**Calculated mean nearest-neighbour distance and density for crystals that contain silicon**

Here we look at 17 crystals that contain silicon. The table shows their mean nearest-neighbour distance and density. We calculated these values with PBE, using VASP.

```
crystal             mean nearest-neighbour distance (Å)  density (g/cm³)
Zr3TaSi2Ge2 (Fmmm)                                2.718            7.489
AuSi2Pb2 (Aea2)                                   2.675            9.370
TaW2Si6 (C2/m)                                    2.641            9.435
Sr3MgSi8 (R32)                                    2.626            3.136
TiSiGe (P2)                                       2.595            5.430
Zr4HfTi2NbSi8 (Pm)                                2.561            5.947
FeSi3 (Fm-3m)                                     2.525            4.696
PdPt3SiGe (Pmma)                                  2.519           14.230
Ti2NiSi3 (C222)                                   2.516            4.746
PtSi4 (P4/nbm)                                    2.507            6.690
Si4Ge6SnPb (C2)                                   2.488            4.864
Zr4CoNi3Si4 (Pm)                                  2.478            6.568
Si3Ge5Sn2 (Imm2)                                  2.466            4.582
SiGe3 (P-3m1)                                     2.448            4.479
Ta4CoNi3Si4 (Pm)                                  2.407           10.986
CoNi2RuSi8 (P2/m)                                 2.338            5.083
Si6Ge3Pb2C5 (P3m1)                                2.114            5.494
```

The mean nearest-neighbour distance and the density do not follow each other in any clear way. Knowing one does not tell you the other in this table.